### Computed density and volume per atom for crystals of space group P4/mbm

Using VASP 6.6.1 with PBE, the density and volume per atom were calculated for 11 crystals of space group P4/mbm, and the results are collected below. Mean atomic mass is included as a quantity fixed by the formula, independent of the calculations.

| crystal | density (g/cm³) | mean atomic mass (u) | volume per atom (Å³) |
|---|---|---|---|
| HfSiO4 | 7.56 | 45.1 | 9.9 |
| K3C2 | 1.58 | 28.3 | 29.7 |
| TaI3 | 5.73 | 140.4 | 40.7 |
| Si2Sb | 4.33 | 59.3 | 22.7 |
| Si | 2.71 | 28.1 | 17.2 |
| K2ZrO2 | 3.40 | 40.3 | 19.6 |
| Ge | 5.75 | 72.6 | 21.0 |
| Na4AlO | 1.54 | 22.5 | 24.3 |
| Al3Ni2 | 4.95 | 39.7 | 13.3 |
| Ba3C2 | 4.85 | 87.2 | 29.8 |
| PtMo2Te2 | 10.94 | 128.4 | 19.5 |

Density and mean atomic mass broadly go together in this set, with a higher density usually matched by a higher mean atomic mass. The tendency does not hold for HfSiO4 compared with Ba3C2. Although the density of HfSiO4 is higher, 7.56 g/cm³ as opposed to 4.85 g/cm³, its mean atomic mass of 45.1 u is lower than the 87.2 u of Ba3C2. The lower density of Ba3C2 relative to HfSiO4 arises despite its heavier atoms. The explanation lies wholly in the space each atom occupies: 29.8 Å³ for Ba3C2 and 9.9 Å³ for HfSiO4. The comparison of Al3Ni2 with Si2Sb yields a further exception. Of the two, Al3Ni2 has the higher density, 4.95 g/cm³ as opposed to 4.33 g/cm³. Its mean atomic mass, however, is lower: 39.7 u for Al3Ni2 against 59.3 u for Si2Sb. The atoms of Si2Sb take up more room than those of Al3Ni2, at 22.7 Å³ against 13.3 Å³ per atom. This accounts for the lower density of Si2Sb, even though its atoms are heavier on average. Of all entries, the density is highest for PtMo2Te2, at 10.94 g/cm³, and lowest for Na4AlO, at 1.54 g/cm³. A close agreement in density between TaI3 (5.73 g/cm³) and Ge (5.75 g/cm³) is not reflected in their mean atomic mass, which is 140.4 u for TaI3 and 72.6 u for Ge.